This entry collects minimum direct gap and surface energy for 19 films with (010) faces. None of the values is measured: I calculated all of them in VASP with PBEsol.

| crystal | crystal structure | film | minimum direct gap (eV) | surface energy (J/m²) |
|---|---|---|---|---|
| ScInN2(010) | Cm | 7.1 Å | 1.326 | 1.52 |
| Ti2N2O(010) | Cmc2_1 | 12.0 Å | 2.045 | 1.42 |
| Zn2CdHgS4(010) | Cm | 7.9 Å | 1.794 | 0.30 |
| AlGa3As3P(010) | Cm | 7.9 Å | 1.472 | 0.74 |
| Cs2HfS3(010) | P2_1/m | 5.8 Å | 1.782 | 0.31 |
| Na2Zn2S3(010) | P2_1/c | 7.1 Å | 2.402 | 0.38 |
| SnSiO4(010) | Pc | 5.3 Å | 2.815 | 0.62 |
| SrSnO2(010) | P2_1/m | 4.4 Å | 2.155 | 0.30 |
| ZnHg3Te2Se2(010) | Cm | 10.9 Å | 0.551 | 0.19 |
| Y2O3(010) | Pccn | 12.1 Å | 2.456 | 0.64 |
| Cu2GeS3(010) | Cc | 11.1 Å | 0.466 | 0.49 |
| Na2CdSnSe4(010) | C2/m | 6.0 Å | 0.686 | 0.44 |
| GaIn2AsP2(010) | Imm2 | 12.3 Å | 0.897 | 0.71 |
| AlIn4Sb2P3(010) | R3m | 8.6 Å | 1.042 | 0.53 |
| Cd5Te4Se(010) | R3m | 9.1 Å | 1.379 | 0.26 |
| AlIn2As3(010) | Imm2 | 12.6 Å | 0.920 | 0.56 |
| Si2SnN4(010) | P2_1/m | 6.1 Å | 0.761 | 2.03 |
| CdCu2SnO4(010) | C2/m | 6.5 Å | 0.163 | 0.84 |
| HfTiO4(010) | Pc | 4.9 Å | 3.401 | 0.87 |

In this table the minimum direct gap and the surface energy show no clear relation.